**Crystals that contain cobalt: Fermi velocity and maximum atomic spin moment**

In this exercise we look at 10 crystals that contain cobalt. Their Fermi velocity and maximum atomic spin moment were calculated with optB88-vdW, using VASP 6.6.1, and are listed in the table. The crystal structures were relaxed beforehand with PBE, a different method from the one used for these values. Mean atomic masses come straight from the formula, not from the calculations.

\begin{tabular}{lrrrr}
\hline
crystal & structure & mean Fermi velocity (×10⁵ m/s) & max. spin moment of an atom (μB) & mean atomic mass (u) \\
\hline
MnCoNi2 & F-43m & 1.41 & 3.1 & 57.8 \\
CoNi2Ru & F-43m & 1.69 & 1.7 & 69.3 \\
FeCoNi2 & F-43m & 2.12 & 2.7 & 58.0 \\
CoNi2Pd & F-43m & 2.17 & 1.9 & 70.7 \\
CoNiCu & Fmm2 & 2.51 & 1.7 & 60.4 \\
MnCoRu2 & Imm2 & 2.56 & 2.7 & 79.0 \\
FeCo2 & CdI2 type & 2.93 & 2.5 & 57.9 \\
FeCo & CsCl type & 3.08 & 2.7 & 57.4 \\
CoIrRu & Imm2 & 3.69 & 0.7 & 117.4 \\
CoSn & NiAs type & 4.46 & 0.8 & 88.8 \\
\hline
\end{tabular}

On the whole, the maximum atomic spin moment is smaller where the mean atomic mass is higher. Against this tendency, MnCoRu2 has a higher mean atomic mass than CoNiCu (79.0 u against 60.4 u) and still a larger maximum atomic spin moment (2.7 μB against 1.7 μB). The maximum atomic spin moment ranges from 0.7 μB for CoIrRu to 3.1 μB for MnCoNi2. The 3 crystals that contain iron have a mean maximum atomic spin moment of 2.6 μB. For the others, the mean is 1.8 μB.